**Silver interstitials: defect formation energy and maximum shift of a host atom**

Calculated values of defect formation energy and maximum shift of a host atom for 7 silver interstitials follow. Method: PET-OMat-S, program: UPET.

\begin{tabular}{lrrrr}
\hline
crystal & crystal structure & defect & defect formation energy (eV) & max. shift of a host atom (Å) \\
\hline
Ag & fcc & Ag interstitial, cell of 28 atoms & 3.9 & 0.408 \\
AgP2 & P2\_1/c & Ag interstitial, cell of 25 atoms & 1.9 & 0.785 \\
Cu7AgO4 & P2/m & Ag interstitial, cell of 25 atoms & 1.7 & 1.057 \\
Ag3Sb & Pmmn & Ag interstitial, cell of 33 atoms & 1.8 & 1.198 \\
InAg3 & Cmmm & Ag interstitial, +0.5\% biaxial strain in the (110) plane, cell of 33 atoms & 1.9 & 1.253 \\
LiAg3 & P6\_3/mmc & Ag interstitial, +3\% biaxial strain in the (0001) plane, cell of 25 atoms & 1.5 & 2.515 \\
GaInAg9Bi & P3m1 & Ag interstitial, cell of 37 atoms & 0.7 & 2.521 \\
\hline
\end{tabular}

As a rule, the entries with higher defect formation energies show smaller maximum shifts of a host atom. Compare the Ag interstitial in InAg3 with the Ag interstitial in Cu7AgO4: defect formation energy 1.9 eV and 1.7 eV, maximum shift of a host atom 1.253 Å and 1.057 Å. Here the higher defect formation energy comes with the larger maximum shift of a host atom. The defect formation energy is highest for the Ag interstitial in Ag at 3.9 eV and lowest for the Ag interstitial in GaInAg9Bi at 0.7 eV. Defect energies are for neutral defects, with atoms exchanged with the pure elements.